Calculated Debye temperature, density and shear modulus for crystals of the Cu3Au type

Here we collect 8 crystals of the Cu3Au type. For each, the Debye temperature, density and shear modulus were calculated with optB88-vdW, using SIESTA.

```json
[
  {"crystal": "TiPt3", "elastic Debye temperature (K)": 334.6, "density (g/cm³)": 17.025, "shear modulus (GPa)": 107},
  {"crystal": "TiPd3", "elastic Debye temperature (K)": 394.2, "density (g/cm³)": 10.109, "shear modulus (GPa)": 87},
  {"crystal": "CoPt3", "elastic Debye temperature (K)": 288.6, "density (g/cm³)": 18.146, "shear modulus (GPa)": 81},
  {"crystal": "Pt3Sn", "elastic Debye temperature (K)": 240.4, "density (g/cm³)": 17.203, "shear modulus (GPa)": 58},
  {"crystal": "Al3Co", "elastic Debye temperature (K)": 502.0, "density (g/cm³)": 4.210, "shear modulus (GPa)": 55},
  {"crystal": "TiZn3", "elastic Debye temperature (K)": 365.0, "density (g/cm³)": 6.829, "shear modulus (GPa)": 50},
  {"crystal": "Pt3Pb", "elastic Debye temperature (K)": 202.5, "density (g/cm³)": 18.409, "shear modulus (GPa)": 46},
  {"crystal": "Al3Rh", "elastic Debye temperature (K)": 373.8, "density (g/cm³)": 5.146, "shear modulus (GPa)": 39}
]
```

There is a general tendency for the Debye temperature to be lower in crystals whose density is higher. Not every pair follows this. Although TiPd3 has a higher density than TiZn3 (10.109 g/cm³ against 6.829 g/cm³), its Debye temperature is higher (394.2 K against 365.0 K). The 4 crystals that contain platinum have a mean density of 17.696 g/cm³, while the others have a mean of 6.574 g/cm³.